The table below lists the electronic permittivity and band gap of 13 crystals that contain oxygen. All values were calculated with r2SCAN+D3(BJ) in the unnamed code. A different method, r2SCAN, had been used to relax the crystal structures before these calculations were made.

| crystal | structure | electronic relative permittivity | band gap (eV) |
|---|---|---|---|
| Th4Se3SO4 | I4mm | 7.3 | 1.31 |
| Th4SeS3O4 | I4mm | 6.9 | 1.46 |
| La4C4S3O | Cm | 5.3 | 2.28 |
| La2C2SO | Cm | 4.8 | 2.47 |
| GeO2 | rutile | 4.0 | 2.50 |
| Y2ScCu3O6 | C2/m | 4.9 | 2.73 |
| Ba3SrO8 | Immm | 3.3 | 2.88 |
| BaSrO4 | Cmmm | 3.2 | 3.07 |
| BaSr3O8 | Immm | 3.2 | 3.27 |
| SrO2 | I4/mmm | 3.1 | 3.48 |
| TaNbGa2O8 | P2 | 4.8 | 3.75 |
| Si2GeSnO8 | P1 | 2.6 | 3.92 |
| Sc2TaNbO8 | P2 | 4.8 | 4.19 |

- The lowest electronic permittivity in this set, 2.6, belongs to Si2GeSnO8, and the highest electronic permittivity, 7.3, belongs to Th4Se3SO4.
- As a rule, crystals with a larger band gap are seen to have a lower electronic permittivity, although there are exceptions.
- Not all crystals follow the trend, as Sc2TaNbO8 and BaSrO4 show. The band gap is larger for Sc2TaNbO8 (4.19 eV versus 3.07 eV), but the electronic permittivity of Sc2TaNbO8, 4.8, is higher than that of BaSrO4, 3.2.
- The table can be split into the 4 crystals that contain sulfur and the rest. The mean electronic permittivity is 6.1 for the first group and 3.8 for the second.